# Density and volume per atom computed for elemental crystals

The table lists density and volume per atom for 11 elemental crystals, calculated with r2SCAN in VASP.

```
crystal        density (g/cm³)  volume per atom (Å³)
Tl (Pm-3n)                11.2                  30.4
Ga (I-43d)                 6.5                  17.9
Sc (fcc)                   3.0                  25.2
Ge (fcc)                   6.3                  19.0
Si (Cmce)                  2.8                  16.8
Nb (hcp)                   8.3                  18.5
Te (P6/mmm)                7.2                  29.3
Bi (P6_3/mmc)             11.1                  31.3
Cr (diamond)               5.3                  16.2
I (P6_3/mmc)               3.7                  57.0
Cr (Pm-3n)                 7.5                  11.5
```

The density ranges from 2.8 g/cm³ for Si to 11.2 g/cm³ for Tl. Sorting by density gives no recognizable pattern in volume per atom. The density is set by the mean atomic mass and the volume per atom: mass divided by volume, with a factor of 1.6605 to go from u per Å³ to g/cm³.